## Computed volume per atom and density of crystals of space group P6_3/mmc

The volume per atom and density given here for 7 crystals of space group P6_3/mmc came from revPBE calculations run in VASP 6.6.1. Mean atomic masses were taken from the formulas, not from the calculations.

\begin{tabular}{lrrr}
\hline
crystal & volume per atom (Å³) & density (g/cm³) & mean atomic mass (u) \\
\hline
Y & 33.5 & 4.40 & 89 \\
Zr & 23.9 & 6.35 & 91 \\
Re & 15.1 & 20.55 & 186 \\
W & 16.7 & 18.30 & 184 \\
Re2C & 11.8 & 18.06 & 128 \\
Tl & 32.8 & 10.34 & 204 \\
Cd & 24.0 & 7.78 & 112 \\
\hline
\end{tabular}

A larger volume per atom tended to go with a lower density in this table. Not every pair followed it. Tl had a larger volume per atom than Zr (32.8 Å³ against 23.9 Å³), but a density of 10.34 g/cm³, which was higher than the 6.35 g/cm³ of Zr. Compared with Zr, Tl has more volume per atom yet a higher density. Its atoms weigh 204 u on average, against 91 u for those of Zr, and this difference accounts for the result.

With revPBE, volumes usually came out slightly above measured values, and densities slightly below.